8 crystals that contain chromium listed. Their formation energy, Debye temperature, minimum optical phonon frequency and shear modulus were calculated with PBEsol, run in the unnamed code.

```
crystal,structure,formation energy (eV/atom),elastic Debye temperature (K),min. optical phonon at Γ (cm⁻¹),shear modulus (GPa)
ZnCr2O4,I4_1/amd,-1.89,532,131,64.65
CrIn2TeO8,Cmmm,-1.47,507,89,75.65
Nb2Cr2CN,P4mm,-0.64,690,151,170.11
CrSi2,P6_422,-0.47,826,205,167.42
CrWSi4,C2/m,-0.44,697,191,187.70
TaCrC2,P4/mmm,-0.21,647,175,190.61
V8Cr,I4/mmm,-0.02,340,161,36.79
Cr3Ge2,P-6m2,0.03,437,106,72.02
```

TaCrC2 has the highest shear modulus in the table, 190.61 GPa. V8Cr has the lowest, 36.79 GPa. Where the shear modulus is higher, the Debye temperature is mostly higher as well. TaCrC2 is an exception with respect to CrSi2. Its shear modulus is higher (190.61 GPa against 167.42 GPa), but its Debye temperature is lower (647 K against 826 K).